The table lists the distance to the site's neighbours and change in volume per atom of 9 point defects in crystals that contain palladium, calculated with LDA in VASP.

```
crystal     crystal structure                      defect  mean distance to neighbours (Å)  change in volume (%)
PdTeSe                   P3m1   P-doped, cell of 27 atoms                           2.4525                  −1.2
PdSe2                    Pa-3                    12.5% As                           2.4894                  −0.5
PdPt                     R-3m  Zn-doped, cell of 32 atoms                           2.7075                  −0.3
NiPd                     R-3m                    6.25% Al                           2.6255                   0.6
Co2Pd               CdI2 type  Ga-doped, cell of 27 atoms                           2.5754                   0.7
Pd3Pt5                   P2/m                    16.7% In                           2.7644                   1.7
Cu3Pd2                 P4/mmm                    8.33% Au                           2.6684                   2.6
Cu7Pd                    Pmmm                    7.14% Cd                           2.6341                   3.9
TiPdPt2Si4                 Pm                    12.5% Sb                           2.7184                   4.2
```

Most crystals with a larger change in volume per atom also show a larger distance to the site's neighbours. Compare Ga-doped Co2Pd and Zn-doped PdPt. The change in volume per atom is 0.7 % for Ga-doped Co2Pd and −0.3 % for Zn-doped PdPt, and the distance to the site's neighbours is 2.5754 Å for Ga-doped Co2Pd and 2.7075 Å for Zn-doped PdPt. The crystal with the larger change in volume per atom thus has the smaller distance to the site's neighbours, against the tendency. The distance to the site's neighbours ranges from 2.4525 Å for P-doped PdTeSe to 2.7644 Å for Pd3Pt5 with 16.7% In.